Table of defect formation energy and maximum gap near the Fermi level for point defects in crystals that contain magnesium

Ran 17 point defects in crystals that contain magnesium in VASP with r2SCAN. The table lists the resulting defect formation energy and maximum gap near the Fermi level.

| crystal | crystal structure | defect | defect formation energy (eV) | max. gap near the Fermi level (eV) |
|---|---|---|---|---|
| MgIn4CdSe8 | F-43m | Se vacancy (next to 1 Cd and 3 In), cell of 27 atoms | 3.062 | 0.484 |
| MgAg2GeTe4 | I-42m | Mg-on-Ag antisite, cell of 32 atoms | -1.249 | 0.567 |
| MgMnTeO6 | P312 | O vacancy, cell of 26 atoms | 3.181 | 1.075 |
| Mg6NiO8 | Fm-3m | Ni-on-Mg antisite, cell of 30 atoms | 3.687 | 1.133 |
| Mg2SiGeO6 | Cm | Mg vacancy (4-fold site), cell of 29 atoms | 6.405 | 1.146 |
| Mg4ZnCdO6 | Cm | Cd interstitial, cell of 37 atoms | 4.311 | 1.294 |
| KMgScN2 | P-4m2 | Mg vacancy, cell of 39 atoms | 4.735 | 1.496 |
| Mg6TeSe3S2 | P3m1 | Se vacancy (site 3 of 3), cell of 47 atoms | 4.657 | 1.751 |
| MgCd5S6 | P3m1 | Cd vacancy (site 5 of 5), cell of 47 atoms | 4.727 | 1.813 |
| MgZnSnO4 | Imma | Zn-on-Mg antisite, cell of 28 atoms | 2.635 | 1.982 |
| MgZn5O6 | Cm | O vacancy (site 6 of 6), cell of 35 atoms | 4.670 | 2.155 |
| MgO | wurtzite | O vacancy, cell of 47 atoms | 6.834 | 2.420 |
| Mg4Zn3O7 | C2/m | O vacancy (site 4 of 4), cell of 55 atoms | 5.754 | 2.487 |
| Mg5Zn2O7 | C2/m | O vacancy (next to 5 Mg and 1 Zn), cell of 55 atoms | 6.597 | 2.706 |
| Mg2ZnO3 | P2_1/m | Zn vacancy, cell of 23 atoms | 5.839 | 4.034 |
| RbMgF3 | cubic perovskite | Rb vacancy, cell of 39 atoms | 7.314 | 8.222 |
| KMgF3 | cubic perovskite | Mg vacancy, cell of 39 atoms | 14.173 | 8.309 |

The Mg vacancy in KMgF3 has the highest defect formation energy in the table, 14.173 eV. The Mg-on-Ag antisite in MgAg2GeTe4 has the lowest, -1.249 eV. Trend: larger maximum gap near the Fermi level, higher defect formation energy. It holds for most rows, not all. One case that does not fit: the Zn-on-Mg antisite in MgZnSnO4 against the Mg vacancy in Mg2SiGeO6. The maximum gap near the Fermi level of the Zn-on-Mg antisite in MgZnSnO4 is larger (1.982 eV against 1.146 eV). Its defect formation energy is lower (2.635 eV against 6.405 eV). The Rb vacancy in RbMgF3 and the Mg vacancy in KMgF3 barely differ in maximum gap near the Fermi level (8.222 eV, 8.309 eV). In defect formation energy they are well apart (7.314 eV, 14.173 eV). 3 crystals contain tellurium. Their mean defect formation energy is 2.196 eV. The others average 5.767 eV.

Only neutral defects are considered. Atoms are exchanged with the pure elements.